## Maximum shift of a host atom and outward shift of the neighbours of point defects in crystals that contain sulfur

This table gives maximum shift of a host atom and outward shift of the neighbours for 10 point defects in crystals that contain sulfur. The values are not measured. They were calculated with PBE+D3(BJ), using the unnamed code.

| crystal | crystal structure | defect | max. shift of a host atom (Å) | mean outward shift of neighbours (Å) |
|---|---|---|---|---|
| Hf2TeSe2S | Pm | Se-on-S antisite, cell of 24 atoms | 0.03 | 0.023 |
| Bi2SO5 | Aem2 | Bi vacancy (5-fold site), cell of 31 atoms | 0.59 | 0.109 |
| HfSn3S8 | Cm | S vacancy (site 8 of 8), cell of 23 atoms | 0.58 | 0.027 |
| Ga2In2Se3S | P3m1 | Se vacancy (site 1 of 3), +1% biaxial strain in the (0001) plane, cell of 31 atoms | 0.28 | −0.271 |
| GeSeS | P-3m1 | S-on-Ge antisite (next to 6 Se), cell of 54 atoms | 0.06 | −0.015 |
| Mo2SeS3 | P3m1 | Se-on-Mo antisite (next to 3 S and 3 Se), cell of 24 atoms | 0.21 | 0.088 |
| Mo4SeS7 | P3m1 | Se-on-Mo antisite (site 2 of 4), cell of 48 atoms | 0.12 | 0.073 |
| In2SeS | Cm | S vacancy (site 1 of 4), cell of 31 atoms | 0.46 | −0.281 |
| Mo4TeSe4S3 | P3m1 | S vacancy (site 1 of 3), cell of 47 atoms | 0.05 | −0.018 |
| GaS | P6_3mc | Ga vacancy (site 2 of 4), cell of 47 atoms | 1.21 | −0.611 |

Among these crystals, the maximum shift of a host atom ranges from 0.03 Å for the Se-on-S antisite in Hf2TeSe2S to 1.21 Å for the Ga vacancy in GaS. The maximum shift of a host atom does not follow the outward shift of the neighbours in any clear way for these crystals.